For 13 films that contain carbon, the ionisation energy and electron affinity were computed at the r2SCAN level with the unnamed plane-wave code. The results are collected in the table. The crystal structures were relaxed beforehand with PBE.

```
crystal            crystal structure    film  ionisation energy (eV)  electron affinity (eV)
Ga2CO(11-20)                    P3m1   6.7 Å                     5.3                    5.15
Ag4GeCS6(010)                     Cm  17.7 Å                     5.7                    4.74
Al4SiC2(11-20)                  R-3m   3.6 Å                     4.6                    3.61
Si2GeC(100)                   Pmn2_1   8.4 Å                     5.1                    4.60
Si3GeSn2C4(11-20)               P3m1   6.9 Å                     4.5                    4.44
GePb3C2(11-20)                  P3m1   8.0 Å                     4.3                    4.22
SiSnC2(11-20)                 P6_3mc   8.4 Å                     4.8                    4.30
Ge2Sn2C(010)                      Cm   5.9 Å                     4.5                    4.03
Ge3C(11-20)                    P-6m2   7.3 Å                     4.6                    4.40
VSiC2(11-20)                    P3m1   7.8 Å                     4.5                    4.37
In2CO(11-20)                     R3m   7.4 Å                     5.0                    4.78
ZrCdSeC(11-20)                  P3m1   6.0 Å                     3.6                    2.28
GeSn4C3(11-20)                  P3m1   9.4 Å                     4.6                    4.49
```

The highest ionisation energy in the table is found for Ag4GeCS6(010) (5.7 eV), the lowest for ZrCdSeC(11-20) (3.6 eV). Crystals with a larger electron affinity tend to have a higher ionisation energy as well. Against this trend, the ionisation energy of Si3GeSn2C4(11-20) (4.5 eV) is lower than that of Al4SiC2(11-20) (4.6 eV), even though the electron affinity of Si3GeSn2C4(11-20) (4.44 eV) is larger than that of Al4SiC2(11-20) (3.61 eV).